Each row gives one of 7 crystals of the WC type, with the Young's modulus and lattice parameter c calculated with EAM in LAMMPS 22 Jul 2025.

| crystal | Young's modulus (GPa) | c (Å) |
|---|---|---|
| NiAg | 99.2 | 4.433 |
| CoAg | 124.3 | 4.433 |
| CuAg | 90.8 | 4.428 |
| FePd | 127.4 | 4.336 |
| NiPd | 124.7 | 4.327 |
| CoCu | 159.9 | 4.177 |
| CoPt | 165.3 | 4.127 |

The Young's modulus ranges from 90.8 GPa for CuAg to 165.3 GPa for CoPt. The lattice parameter c mostly falls as the Young's modulus rises across the table. Compared with CuAg, CoAg has the higher Young's modulus (124.3 GPa against 90.8 GPa) and still the larger lattice parameter c (4.433 Å against 4.428 Å).